# The formation energy, lattice parameter b and mean nearest-neighbour distance of crystals of space group Immm that contain sulfur

We calculate the formation energy, lattice parameter b and mean nearest-neighbour distance of 6 crystals of space group Immm that contain sulfur with LDA in VASP 6.6.1, and the following table reports the results. The column of mean atomic masses follows from the formulas and owes nothing to the calculations.

| crystal | mean atomic mass (u) | formation energy (eV/atom) | b (Å) | mean nearest-neighbour distance (Å) |
|---|---|---|---|---|
| Bi4Te3S3 | 131.49 | -0.069 | 6.0960 | 2.8954 |
| Sb4Te3S3 | 96.60 | 0.005 | 5.9281 | 2.8201 |
| As4Te3S3 | 77.87 | 0.096 | 5.6019 | 2.7007 |
| Ga4Te3S3 | 75.79 | -0.226 | 5.6036 | 2.6034 |
| K2PtS2 | 67.48 | -1.072 | 6.8648 | 2.6735 |
| Zr2HfS6 | 61.48 | -1.444 | 6.1335 | 2.6447 |

The formation energy and the lattice parameter b largely run against each other: where the formation energy is higher, the lattice parameter b is usually smaller. Compare Bi4Te3S3 with Ga4Te3S3. The formation energy of Bi4Te3S3 is higher (-0.069 eV/atom against -0.226 eV/atom), while its lattice parameter b is larger (6.0960 Å against 5.6036 Å). We see a steady rise in the lattice parameter b when a single element moves down its group: As4Te3S3 5.6019 Å, Sb4Te3S3 5.9281 Å, Bi4Te3S3 6.0960 Å. The lattice parameter b spans a range from 5.6019 Å for As4Te3S3 to 6.8648 Å for K2PtS2.